Distance to the site's neighbours, change in volume per atom and substitution energy of point defects in crystals that contain oxygen

This table holds distance to the site's neighbours, change in volume per atom and substitution energy for 17 point defects in crystals that contain oxygen. The values come from PBEsol calculations in the unnamed code.

```
crystal     crystal structure                      defect  mean distance to neighbours (Å)  change in volume (%)  substitution energy (eV)
Ba2ZrO4                I4/mmm  Cs-doped, cell of 35 atoms                           3.0393                   1.0                      4.38
PbO2                     Pbcn   S-doped, cell of 24 atoms                           2.5186                   4.8                      2.31
LaYO3                     R32  Sr-doped, cell of 30 atoms                           2.5156                   1.7                      3.98
TiAl2O5                  Cmcm  Se-doped, cell of 48 atoms                           2.3540                   4.7                      5.83
HfO2                     Pbca   F-doped, cell of 48 atoms                           2.3015                   0.5                      2.07
Zn2BiSbO6                 R-3   F-doped, cell of 30 atoms                           2.2355                   2.1                      0.12
MgO                 rock salt  Ge-doped, cell of 54 atoms                           2.2336                   1.8                      5.04
BaZrO3                 I4/mcm   Y-doped, cell of 40 atoms                           2.2038                   1.6                      3.00
ZnO               zinc blende  Ag-doped, cell of 32 atoms                           2.2030                   1.6                      3.92
Mg2ZnO3                  P2/m  Li-doped, cell of 48 atoms                           2.1565                  -0.7                      0.07
BaNb3O6                   R3m  Ta-doped, cell of 30 atoms                           2.0800                   0.1                     -0.05
GeO2                 P4_2/mnm  Sn-doped, cell of 48 atoms                           2.0195                   1.8                      0.56
Ta2O5                    C2/c  Sb-doped, cell of 28 atoms                           1.9948                  -0.3                      5.38
BaSr2Ti3O9              P-3m1  Ru-doped, cell of 30 atoms                           1.9600                  -0.1                      6.69
V2O5                     Pmmn  Ta-doped, cell of 28 atoms                           1.9351                  -2.1                     -1.38
MgSnO3                    R-3  Si-doped, cell of 40 atoms                           1.8454                  -2.6                     -2.64
InCu7O4                  C2/m   N-doped, cell of 36 atoms                           1.8080                  -1.5                      2.17
```

The change in volume per atom ranges from -2.6 % for Si-doped MgSnO3 to 4.8 % for S-doped PbO2. Where the change in volume per atom is larger, the distance to the site's neighbours is mostly larger as well. Compare Sn-doped GeO2 and F-doped HfO2: the change in volume per atom is 1.8 % against 0.5 %, the distance to the site's neighbours 2.0195 Å against 2.3015 Å, so Sn-doped GeO2 combines a larger change in volume per atom with a distance to the site's neighbours that is smaller.

The pure elements serve as the reservoir for exchanged atoms, and every defect is neutral.